Calculations with rigid-ion Morse in LAMMPS yield the mean nearest-neighbour distance and density for 13 crystals that contain oxygen. These values make up the table. The formula alone fixes the mean atomic mass listed in the table.

| crystal | structure | mean atomic mass (u) | mean nearest-neighbour distance (Å) | density (g/cm³) |
|---|---|---|---|---|
| Al2Si2O7 | C2/c | 20.19 | 1.6194 | 3.26 |
| Ti2SiGeO8 | Immm | 27.04 | 1.8675 | 4.65 |
| ZrTi2SiO8 | Cmmm | 28.59 | 1.9150 | 4.52 |
| TiO2 | I4_1/amd | 26.62 | 1.9195 | 3.87 |
| Mg3Ti2O7 | Cmc2_1 | 23.39 | 1.9564 | 3.78 |
| MgZn6O7 | Imm2 | 37.76 | 1.9643 | 5.35 |
| TiSn3O8 | C222 | 44.33 | 1.9857 | 5.77 |
| TiSn3O8 | R-3 | 44.33 | 2.0137 | 6.82 |
| Mg4Zn3O7 | Imm2 | 28.95 | 2.0947 | 5.16 |
| SrMgTi2O6 | Fm-3m | 30.37 | 2.0960 | 4.35 |
| SrTiO3 | P4mm | 36.70 | 2.1236 | 5.05 |
| CaZrO3 | Pnma | 35.86 | 2.1481 | 4.61 |
| Ba3ZrTiSnO9 | Amm2 | 54.25 | 2.1909 | 6.50 |

Among these crystals, Ba3ZrTiSnO9 reaches the largest mean nearest-neighbour distance. The crystal with the smallest mean nearest-neighbour distance is Al2Si2O7. The mean nearest-neighbour distance and the mean atomic mass mostly rise together in this table.

Compare CaZrO3 with TiSn3O8 (C222). The mean nearest-neighbour distance is 2.1481 Å for CaZrO3 and 1.9857 Å for TiSn3O8 (C222). The mean atomic mass, however, is 35.86 u for CaZrO3 and 44.33 u for TiSn3O8 (C222), so it is lower for CaZrO3. With a mean nearest-neighbour distance of 1.9564 Å, Mg3Ti2O7 is close to MgZn6O7 at 1.9643 Å. Its mean atomic mass of 23.39 u, however, lies well apart from the 37.76 u of MgZn6O7.